# Volume per atom and formation energy of crystals that contain tantalum

For 9 crystals that contain tantalum, we calculated the volume per atom and formation energy with r2SCAN in the unnamed plane-wave code, and the results are collected in the table below.

```
crystal          volume per atom (Å³)  formation energy (eV/atom)
Ta2Cu5Rh (Amm2)                 13.44                        0.02
TaNb7 (I4/mmm)                  18.03                        0.00
Ta8Au (I4/mmm)                  17.89                       -0.06
TaSiGe (I4mm)                   15.30                       -0.24
Ta3Ru (Cmcm)                    16.71                       -0.27
Ta6Al7 (R-3m)                   16.06                       -0.31
Ta4BC (P4/nbm)                  13.22                       -0.39
Hf2Ta3NbC6 (Pm)                 11.55                       -0.90
LiTa2CuO6 (R-3)                 10.81                       -2.58
```

There is a clear tendency for the formation energy to be higher in crystals whose volume per atom is larger. Exceptions do occur. Ta3Ru has a larger volume per atom than Ta2Cu5Rh (16.71 Å³ against 13.44 Å³), yet its formation energy is lower (-0.27 eV/atom against 0.02 eV/atom). TaNb7 shows the largest volume per atom in the set, 18.03 Å³, and LiTa2CuO6 the smallest, 10.81 Å³.